A table of density of states near the Fermi level and Fermi velocity for crystals that contain zirconium

This table collects calculated density of states near the Fermi level and Fermi velocity for 11 crystals that contain zirconium, obtained with PBEsol in VASP. The mean atomic mass is taken from the formula, so it is not an output of the calculations.

```
crystal  structure  DOS within 0.2 eV of the Fermi level (states/eV per atom)  mean atomic mass (u)  mean Fermi velocity (×10⁵ m/s)
ZrMnNi2       Amm2                                                      0.778                    66                             2.6
Zr3Hf        P-6m2                                                      0.978                   113                             3.1
ZrSiSnC       Pmm2                                                      0.656                    63                             3.5
ZrHfCO        P3m1                                                      0.240                    74                             4.3
ZrMoN2        P3m1                                                      0.525                    54                             2.3
ScZrCu2     P4/mmm                                                      1.101                    66                             2.7
ZrHfCN      P4/mmm                                                      0.233                    74                             8.6
ZrZn2Ge     P4/mmm                                                      0.315                    74                             7.4
ZrTiGe2       P2/m                                                      0.510                    71                             3.5
BaZrPCl        R3m                                                      0.422                    74                             3.0
ZrHfSiC     P4/mmm                                                      0.185                    77                             4.3
```

Among these crystals, the Fermi velocity is highest for ZrHfCN (8.6 ×10⁵ m/s) and lowest for ZrMoN2 (2.3 ×10⁵ m/s). The density of states near the Fermi level and the Fermi velocity tend to move in opposite directions: a higher density of states near the Fermi level usually goes with a lower Fermi velocity. Zr3Hf and ZrMoN2 break the pattern. The density of states near the Fermi level is 0.978 states/eV per atom for Zr3Hf and 0.525 states/eV per atom for ZrMoN2, yet the Fermi velocity of Zr3Hf, 3.1 ×10⁵ m/s, is higher than the 2.3 ×10⁵ m/s of ZrMoN2. The tendency also fails for ZrSiSnC and BaZrPCl. Although ZrSiSnC has the higher density of states near the Fermi level, 0.656 states/eV per atom against 0.422 states/eV per atom for BaZrPCl, its Fermi velocity of 3.5 ×10⁵ m/s is higher than that of BaZrPCl, which is 3.0 ×10⁵ m/s.